## Table of density and volume per atom for crystals that contain phosphorus

This table reports the density and volume per atom of 8 crystals that contain phosphorus, calculated with MACE-MPA-0 using MACE. The column of mean atomic masses is derived from the formulas rather than computed.

```
crystal	mean atomic mass (u)	density (g/cm³)	volume per atom (Å³)
Fe2PO5 (I4_1/amd)	27.8	4.0	11.7
NiSi2P3 (Imm2)	34.6	3.3	17.2
Al2AsP (Pmc2_1)	40.0	3.0	22.1
Al3InAsP3 (Pmm2)	45.5	3.3	22.7
CdNiPCl (I-4m2)	59.4	4.9	20.3
CsZn4P3 (P4/mmm)	60.9	4.6	22.2
AlSbAsP (Cm)	63.7	4.2	25.2
Y3As2P (Immm)	74.6	5.1	24.2
```

Of all entries, Al2AsP has the lowest density at 3.0 g/cm³, whereas Y3As2P reaches 5.1 g/cm³, the highest density listed. Moving to entries with a higher density, one usually finds that the mean atomic mass is higher as well. An exception is Fe2PO5: its density (4.0 g/cm³) is higher than that of Al2AsP (3.0 g/cm³), yet its mean atomic mass, 27.8 u, is lower than that of Al2AsP (40.0 u). Despite its heavier atoms, Al2AsP is less dense than Fe2PO5. The reason is the larger room each atom of Al2AsP occupies, 22.1 Å³ compared with 11.7 Å³, since density is mean atomic mass over volume per atom. The tendency is also broken by CdNiPCl and AlSbAsP, since CdNiPCl, despite its higher density (4.9 g/cm³, compared with 4.2 g/cm³ for AlSbAsP), has a mean atomic mass of 59.4 u, which is lower than the 63.7 u of AlSbAsP. For AlSbAsP the mean atomic mass is higher than for CdNiPCl, yet the density is lower. This follows from the volumes per atom, 25.2 Å³ for AlSbAsP and 20.3 Å³ for CdNiPCl: the extra room taken up by each atom of AlSbAsP outweighs its greater mass.